Crystals of space group Pm that contain lead: lattice parameter b and mean nearest-neighbour distance

The table lists the lattice parameter b and mean nearest-neighbour distance of 9 crystals of space group Pm that contain lead, calculated with PBE in GPAW 26.7.0.

| crystal | b (Å) | mean nearest-neighbour distance (Å) |
|---|---|---|
| GeSn2Pb | 4.587 | 2.7622 |
| Hg2Pb2Se3S | 4.334 | 2.7342 |
| Ge6SnPb | 4.265 | 2.5592 |
| Sn4Pb2Se3S3 | 4.238 | 2.8813 |
| Cd2Pb2Se3S | 4.185 | 2.8750 |
| Zn2Pb2Se3S | 3.927 | 2.6166 |
| NbSi2Ge4Pb | 3.867 | 2.5253 |
| Ge2Pb5C | 3.564 | 2.5404 |
| Si3Ge2PbC2 | 3.211 | 2.1336 |

In most cases, the crystal with the larger mean nearest-neighbour distance also has the larger lattice parameter b. Counterexample: Sn4Pb2Se3S3 and GeSn2Pb. Mean nearest-neighbour distance: 2.8813 Å and 2.7622 Å. Lattice parameter b: 4.238 Å and 4.587 Å. So Sn4Pb2Se3S3 has the larger mean nearest-neighbour distance and yet the smaller lattice parameter b.